# Computed volume per atom, band gap and density for crystals that contain calcium

For this sheet I ran PBEsol calculations in GPAW on 14 crystals that contain calcium. The table gives the resulting volume per atom, band gap and density. I obtained the mean atomic mass from the formula of each crystal, not from the calculations.

```
crystal        structure  volume per atom (Å³)  mean atomic mass (u)  band gap (eV)  density (g/cm³)
CaNi2As2          I4/mmm                  16.1                  61.5           0.00             6.35
SrCaTiSnO6           I-4                  12.2                  39.0           3.10             5.33
CaCoNiP2           I-4m2                  13.8                  43.9           0.00             5.29
Ca2GeSn             Amm2                  26.8                  67.9           0.00             4.21
Ca2ZrTiO6          Fm-3m                  12.5                  31.5           2.47             4.19
Ca3BiAs            Pm-3m                  32.6                  80.8           0.00             4.12
Sr2Ca2AsPBr2      I4/mmm                  27.9                  65.1           0.00             3.88
CaAs               P-62m                  25.7                  57.5           0.00             3.72
Ca2Si2As2PBr3         Cm                  26.2                  55.7           0.00             3.53
CaTi2S4             C2/m                  19.5                  37.7           0.00             3.22
Ca4GaSb             R-3m                  32.7                  58.6           0.00             2.98
NaCaAs            P4/nmm                  29.6                  46.0           1.03             2.58
Ca2HN              P-3m1                  15.9                  23.8           1.59             2.49
SrCa                Pmmn                  45.9                  63.8           0.00             2.31
```

In most cases, the crystal with the higher mean atomic mass also has the larger volume per atom. One counterexample is CaNi2As2 compared with NaCaAs. Its mean atomic mass is higher (61.5 u versus 46.0 u), while its volume per atom is smaller (16.1 Å³ versus 29.6 Å³). The mean volume per atom is 14.7 Å³ among the 3 crystals that contain titanium and 26.7 Å³ among the others. These results say nothing about whether each crystal can be made. A few exist only on paper.